## Crystals of space group P-3m1 that contain oxygen, calculated band gaps

We calculated band gaps for 9 crystals of space group P-3m1 that contain oxygen with PBE, using CP2K 2026.2. The table gives the results. Structural relaxation preceded these calculations and was done with rev-vdW-DF2. The mean atomic mass is not a calculated result but follows from the formula.

| crystal | mean atomic mass (u) | band gap (eV) |
|---|---|---|
| PtO2 | 75.7 | 1.264 |
| NiPt3O8 | 64.3 | 0.615 |
| In2Ge2O5 | 50.5 | 0.280 |
| Y2Ge2O5 | 44.8 | 0.592 |
| Ni3PtO8 | 41.6 | 0.612 |
| Ga2Ge2O5 | 40.5 | 0.699 |
| Sc2Ge2O5 | 35.0 | 0.986 |
| Al2Ge2O5 | 31.0 | 0.000 |
| NiO2 | 30.2 | 0.776 |

The band gap ranges from 0.000 eV for Al2Ge2O5 to 1.264 eV for PtO2. In this set, the mean atomic mass does not follow the band gap in any clear way.